### Maximum zone-centre phonon frequency without LO shift and effective electron mass across crystals that contain zirconium

Below are maximum zone-centre phonon frequency without LO shift and effective electron mass of 14 crystals that contain zirconium. None of the values is measured. They were computed in Quantum ESPRESSO 7.5 with PBEsol.

```
crystal                max. phonon at Γ, no LO shift (cm⁻¹)  electron mass (mₑ)
ZrPN3 (Amm2)                                        1083.57               0.571
ZrSiO4 (I4_1/a)                                      868.11               3.463
ZrTiGe2O6 (I4mm)                                     842.85               0.429
Ca2ZrTiO6 (P4mm)                                     829.00               0.763
ZrTi3O8 (C222)                                       821.81               0.638
ZrSiC2 (R3m)                                         765.05               0.491
Zr3N4 (I-43d)                                        762.65               0.351
Zr3HfO8 (P-43m)                                      716.69               1.175
ZrHfO4 (I4_1/a)                                      695.43               0.835
CaZrO3 (P4mm)                                        592.33               0.651
Zr2SN2 (P-3m1)                                       591.87               0.422
ZrCoAs (half-Heusler)                                256.82               2.322
ZrNiGe (half-Heusler)                                254.24               0.656
ZrRuTe (half-Heusler)                                214.96               0.414
```

In this set, the effective electron mass does not follow the maximum zone-centre phonon frequency without LO shift in any clear way. ZrCoAs and ZrNiGe have nearly the same maximum zone-centre phonon frequency without LO shift: 256.82 cm⁻¹ and 254.24 cm⁻¹. Their effective electron masses differ clearly: 2.322 mₑ and 0.656 mₑ. For effective electron mass, ZrSiO4 leads with 3.463 mₑ. Zr3N4 comes last with 0.351 mₑ.